## Maximum gap near the Fermi level and substitution energy for a set of sulfur-doped crystals

For 9 sulfur-doped crystals, the table gives the maximum gap near the Fermi level and substitution energy as obtained from PBEsol calculations carried out with ABINIT.

```
crystal,crystal structure,defect,max. gap near the Fermi level (eV),substitution energy (eV)
GaB2N3,Imm2,"S-doped, cell of 30 atoms",2.02,4.412
GaN,wurtzite,"S-doped, −0.75% biaxial strain in the (0001) plane, cell of 36 atoms",1.72,2.768
Ge3Sn3N8,R3,"S-doped, cell of 28 atoms",0.34,1.821
ZrCdN2,R-3m,"S-doped, cell of 28 atoms",1.76,0.676
AgBr,rock salt,"S-doped, cell of 32 atoms",0.40,0.968
Si3Ge3N8,P-6,"S-doped, cell of 28 atoms",1.98,3.528
Ga2AsP,P-4m2,"S-doped, cell of 32 atoms",0.82,0.519
Si5GeN8,Pm,"S-doped, cell of 28 atoms",2.41,4.761
Sc2InN3,Immm,"S-doped, cell of 30 atoms",1.14,1.370
```

If the crystals are compared in pairs, the one with the higher substitution energy mostly has the larger maximum gap near the Fermi level too. The trend does not hold for S-doped Ge3Sn3N8 and S-doped ZrCdN2. With 1.821 eV, S-doped Ge3Sn3N8 has the higher substitution energy (against 0.676 eV for S-doped ZrCdN2), but its maximum gap near the Fermi level is smaller: 0.34 eV against 1.76 eV. Of the crystals listed, S-doped Si5GeN8 has the largest maximum gap near the Fermi level, 2.41 eV, and S-doped Ge3Sn3N8 the smallest, 0.34 eV.

We treat the defects as neutral and give their energies for the exchange of atoms with the pure elements.